For 10 crystals that contain rhenium, the table gives the density, density of states near the Fermi level and volume per atom as calculated with r2SCAN in GPAW.

```
crystal	structure	density (g/cm³)	DOS within 0.2 eV of the Fermi level (states/eV per atom)	volume per atom (Å³)
GaAgRe2	P4/mmm	15.238	0.835	14.98
ReB2	Pmmn	12.626	0.270	9.11
ReB2	P6_3/mmc	12.712	0.194	9.05
InAgRe2	P4/mmm	14.903	1.018	16.58
NbRe	Cmmm	14.373	0.526	16.12
ReC2	P6_3/mmc	12.070	0.371	9.64
ReW	CsCl type	20.008	0.810	15.36
AgRe	Cmmm	15.305	0.680	15.95
BeReN2	P6_3/mmc	11.257	0.525	8.23
ZrNbRe2	C2/m	13.762	0.522	16.79
```

As a rule, where the density of states near the Fermi level is higher, the density is higher too. The tendency does not hold for BeReN2 and ReB2 (P6_3/mmc). With 0.525 states/eV per atom against 0.194 states/eV per atom, BeReN2 has the higher density of states near the Fermi level, yet its density (11.257 g/cm³) is lower than that of ReB2 (P6_3/mmc) (12.712 g/cm³).

A mean density of states near the Fermi level of 0.844 states/eV per atom holds for the 3 crystals that contain silver, against 0.460 states/eV per atom for the remaining ones. For density of states near the Fermi level, the values run between 0.194 states/eV per atom for ReB2 (P6_3/mmc) and 1.018 states/eV per atom for InAgRe2.